**Crystals of four elements: density of states near the Fermi level, net spin moment per atom and degree of spin polarisation near the Fermi level**

This page collects calculated density of states near the Fermi level, net spin moment per atom and degree of spin polarisation near the Fermi level for 9 crystals of four elements. The calculations used vdW-DF-cx as implemented in SIESTA 5.4.2. The geometries used here were relaxed with PBE+D3(BJ) in a separate step. Unlike the other columns, the mean atomic mass needs no calculation and follows from the formula.

<table>
<tr><th>crystal</th><th>structure</th><th>mean atomic mass (u)</th><th>DOS within 0.2 eV of the Fermi level (states/eV per atom)</th><th>net moment per atom (μB)</th><th>degree of spin polarisation (%)</th></tr>
<tr><td>CrWGe2Te6</td><td>R3</td><td>115</td><td>0.8</td><td>0.26</td><td>4</td></tr>
<tr><td>VWSeS3</td><td>P3m1</td><td>68</td><td>0.3</td><td>0.11</td><td>24</td></tr>
<tr><td>Zr2VSe3S3</td><td>P3m1</td><td>63</td><td>0.3</td><td>0.12</td><td>64</td></tr>
<tr><td>VPtTe2Se2</td><td>Cm</td><td>110</td><td>0.5</td><td>0.15</td><td>40</td></tr>
<tr><td>TaFeP2I2</td><td>P-6m2</td><td>92</td><td>0.6</td><td>0.21</td><td>31</td></tr>
<tr><td>VWSe2S2</td><td>P3m1</td><td>76</td><td>0.3</td><td>0.13</td><td>43</td></tr>
<tr><td>VSn2Se3S3</td><td>P3m1</td><td>69</td><td>0.3</td><td>0.12</td><td>76</td></tr>
<tr><td>V2TeSeS2</td><td>P3m1</td><td>62</td><td>0.6</td><td>0.26</td><td>9</td></tr>
<tr><td>VPt2Te2Se4</td><td>P-3m1</td><td>112</td><td>0.5</td><td>0.16</td><td>70</td></tr>
</table>

Crystals with a higher degree of spin polarisation near the Fermi level mostly have a lower density of states near the Fermi level. Compare VPt2Te2Se4 and VWSeS3: the degree of spin polarisation near the Fermi level of VPt2Te2Se4 is higher (70 % against 24 %), while its density of states near the Fermi level of 0.5 states/eV per atom is higher than the 0.3 states/eV per atom of VWSeS3. The mean degree of spin polarisation near the Fermi level is 24 % for the 3 crystals that contain tungsten and 48 % for all others. VSn2Se3S3 has the highest degree of spin polarisation near the Fermi level, at 76 %. CrWGe2Te6 has the lowest, at 4 %.